Point defects in crystals that contain sulfur: calculated density of states near the Fermi level, change in volume per atom and distance to the site's neighbours

For 9 point defects in crystals that contain sulfur, the density of states near the Fermi level, change in volume per atom and distance to the site's neighbours given below were computed with the unnamed code at the PBE+D3(BJ) level.

| crystal | crystal structure | defect | DOS within 0.4 eV of the Fermi level (states/eV per atom) | change in volume (%) | mean distance to neighbours (Å) |
|---|---|---|---|---|---|
| Pt4TeSe6S | P3m1 | As-doped, cell of 48 atoms | 0.28 | -0.22 | 2.5222 |
| TaMoSe2S2 | P3m1 | P-doped, cell of 24 atoms | 0.47 | -1.34 | 2.4246 |
| Zr2TeS3 | P3m1 | 8.33% P, +3% biaxial strain in the (0001) plane | 0.39 | 0.35 | 2.4756 |
| TiTaMo2S8 | Pmm2 | As-doped, cell of 48 atoms | 0.51 | 0.26 | 2.7329 |
| Pt3Se4S2 | P-3m1 | Bi-doped, cell of 36 atoms | 0.23 | 3.42 | 2.7840 |
| VMoS4 | P-6m2 | Fe-doped, cell of 24 atoms | 0.16 | -1.35 | 2.2824 |
| PtSnSe3S | P3m1 | Sb-doped, cell of 24 atoms | 0.29 | -0.65 | 2.6584 |
| Sn4Te3Se2S3 | Pm | Br-doped, cell of 24 atoms | 0.28 | 1.72 | 2.9426 |
| TaS2 | P6_3/mmc | 6.25% Cl | 0.53 | 0.73 | 2.5677 |

- Of all entries, Bi-doped Pt3Se4S2 shows the largest change in volume per atom, 3.42 %, whereas the change in volume per atom of Fe-doped VMoS4, -1.35 %, is the smallest.
- Crystals with a larger change in volume per atom tend to have a larger distance to the site's neighbours.
- One departure from the trend concerns Zr2TeS3 with 8.33% P and Sb-doped PtSnSe3S: the change in volume per atom of Zr2TeS3 with 8.33% P is larger (0.35 % versus -0.65 %), yet its distance to the site's neighbours (2.4756 Å) is smaller than that of Sb-doped PtSnSe3S (2.6584 Å).